Results for crystals of two elements: elastic constant C44, density and elastic constant C11

Calculations with SevenNet-0 in SevenNet yield the elastic constant C44, density and elastic constant C11 of 11 crystals of two elements, which the table collects.

```
crystal     structure  C44 (GPa)  density (g/cm³)  C11 (GPa)
TiC         rock salt        133             4.88     553.78
FePd3      Cu3Au type         75            10.51     191.74
SnO2         P4_2/mnm         74             6.62     206.79
AlCo            P2_13         43             5.89     215.58
MgPd        CsCl type         39             6.70     102.37
Zn3O4           Fd-3m         37             5.51     175.54
Cu2Ge    antifluorite         21             7.29     108.14
CuSe      zinc blende         20             5.68      83.55
InAs      zinc blende         18             5.31      58.52
ThGd        CsCl type          9            10.14      33.23
CaCl2        fluorite          3             2.39      87.72
```

The table shows no clear relation between density and elastic constant C44. The highest density in the table belongs to FePd3, the lowest density to CaCl2.